The density, volume per atom and band gap given here for 9 crystals of three elements come from MS1 calculations in VASP 6.6.1. The formula, not the calculation, gives the mean atomic mass.

| crystal | structure | density (g/cm³) | volume per atom (Å³) | band gap (eV) | mean atomic mass (u) |
|---|---|---|---|---|---|
| GaAuTe2 | I-42d | 7.34 | 29.5 | 0.00 | 130 |
| Ti2AlMo | P4/mmm | 5.63 | 16.1 | 0.00 | 55 |
| Al2RhRu | Heusler | 8.13 | 13.2 | 0.00 | 64 |
| SiSnP2 | I-42d | 4.01 | 21.6 | 0.00 | 52 |
| LaNbS4 | C2/c | 4.19 | 23.8 | 0.82 | 60 |
| Mg2VO3 | C2/m | 4.26 | 9.6 | 1.42 | 25 |
| BaTiO3 | Amm2 | 5.99 | 12.9 | 2.29 | 47 |
| GdGa3O6 | C2/m | 6.07 | 12.6 | 2.87 | 46 |
| Ba2ZrO4 | I4/mmm | 5.98 | 17.0 | 3.54 | 61 |

The mean atomic mass mostly follows the volume per atom, being higher in crystals whose volume per atom is larger. SiSnP2 and Al2RhRu run against the tendency. SiSnP2 has the larger volume per atom, 21.6 Å³ against 13.2 Å³, yet the lower mean atomic mass, 52 u against 64 u. The largest volume per atom belongs to GaAuTe2 (29.5 Å³), the smallest volume per atom to Mg2VO3 (9.6 Å³). Crystals that contain oxygen (4 in the table) average 13.0 Å³ in volume per atom, the remaining ones 20.8 Å³.